## Computed lattice parameter a and band gap of crystals of space group Pmm2

Calculations with PW91, performed in VASP, yield the lattice parameter a and band gap of the 8 crystals of space group Pmm2 listed below.

| crystal | a (Å) | band gap (eV) |
|---|---|---|
| TiSnPb2O6 | 4.0341 | 1.92 |
| AlGa3SbAs3 | 4.1479 | 0.15 |
| HfTiPb2O6 | 4.0534 | 2.33 |
| Si2GeSn | 4.0950 | 0.00 |
| ZrTiPb2O6 | 4.0378 | 2.33 |
| AlInAsP | 4.1051 | 0.88 |
| YAlAsP | 4.1183 | 0.58 |
| AlGaIn2SbAs3 | 4.3010 | 0.00 |

The lattice parameter a and the band gap tend to move in opposite directions across the table. A counterexample is provided by YAlAsP and Si2GeSn. The lattice parameter a is 4.1183 Å for YAlAsP and 4.0950 Å for Si2GeSn, so that of YAlAsP is larger. The band gap is 0.58 eV for YAlAsP and 0.00 eV for Si2GeSn, so that of YAlAsP is larger. A mean band gap of 2.19 eV is found for the 3 crystals that contain lead, and one of 0.32 eV for the rest.

The calculations do not show which of these crystals can actually be prepared. Some have been described only theoretically.